Calculated mean nearest-neighbour distance and band gap for crystals that contain lanthanum

I ran revTPSS calculations in VASP for 15 crystals that contain lanthanum and collected their mean nearest-neighbour distance and band gap in the table below.

| crystal | structure | mean nearest-neighbour distance (Å) | band gap (eV) |
|---|---|---|---|
| LaOs2Si2 | I4/mmm | 2.57 | 0.000 |
| LaAs | rock salt | 3.08 | 0.000 |
| LaAl2Ge2 | P-3m1 | 2.67 | 0.000 |
| LaPd5 | P6/mmm | 2.74 | 0.000 |
| LaYSb2 | P4/mmm | 3.17 | 0.000 |
| LaTiO3 | cubic perovskite | 2.13 | 0.000 |
| LaGa2 | P6/mmm | 2.75 | 0.000 |
| LaNbO4 | P-4m2 | 2.17 | 1.420 |
| KLaSn2O6 | P4/mmm | 2.20 | 1.452 |
| LaAl2BiO6 | I-42m | 2.02 | 2.582 |
| KLaZr2O6 | P4/mmm | 2.23 | 3.117 |
| LaCN2Cl | P2_1/m | 1.86 | 3.410 |
| LaScAl2O6 | P-3m1 | 1.94 | 3.525 |
| LaScAl2O6 | Imm2 | 1.97 | 3.729 |
| LaScO3 | R-3c | 2.15 | 4.162 |

As a rule in this table, a larger band gap goes together with a smaller mean nearest-neighbour distance. KLaZr2O6 and LaTiO3 go against this. KLaZr2O6 has the larger band gap of the two, 3.117 eV compared with 0.000 eV, but its mean nearest-neighbour distance, 2.23 Å, is larger than the 2.13 Å of LaTiO3. LaScO3 and LaCN2Cl also go against the trend: LaScO3 has the larger band gap (4.162 eV against 3.410 eV), yet its mean nearest-neighbour distance is larger, 2.15 Å against 1.86 Å for LaCN2Cl. Taking only the 3 crystals that contain scandium, I get a mean band gap of 3.805 eV, against 0.998 eV for all other entries.